## Crystals of space group Cm: volume per atom and effective hole mass

For this report, the volume per atom and effective hole mass of 12 crystals of space group Cm were calculated with r2SCAN+D3(BJ) using VASP, and the results are collected in the following table. The mean atomic mass in the table is not a result of the calculations, since it follows directly from the chemical formula.

```
crystal,volume per atom (Å³),hole mass (mₑ),mean atomic mass (u)
AlGaB2N4,8.2,0.68,21.79
Al8Te2Se3S3,25.3,0.69,50.26
MoSeS,19.2,0.83,68.99
AlGa2In3Se3S3,25.3,0.39,70.33
Ga8Te2Se3S3,24.9,0.39,71.63
Ga2In2Se3S,26.1,0.28,79.76
W4SeS7,18.3,0.67,86.56
In4TeSeS2,29.9,0.31,91.25
In8Te2Se3S3,30.0,0.26,94.18
W2Se3S,20.0,0.79,106.11
W4TeSe4S3,20.3,0.84,106.25
Bi5SbTe2S7,27.9,0.49,109.75
```

In most cases, the crystals with a larger volume per atom are the ones whose effective hole mass is smaller, so the two properties tend to change in opposite directions. Not all crystals fit this pattern, as the case of W4TeSe4S3 and AlGaB2N4 shows: the volume per atom of W4TeSe4S3 is larger (20.3 Å³ against 8.2 Å³), while its effective hole mass is larger (0.84 mₑ against 0.68 mₑ). A useful comparison is between Al8Te2Se3S3 and Ga8Te2Se3S3: their volume per atom is very similar at 25.3 Å³ and 24.9 Å³, while their effective hole mass is clearly different at 0.69 mₑ and 0.39 mₑ. If the table is split into the 4 crystals that contain indium and the others, the mean volume per atom is 27.8 Å³ for the first group and 20.5 Å³ for the second.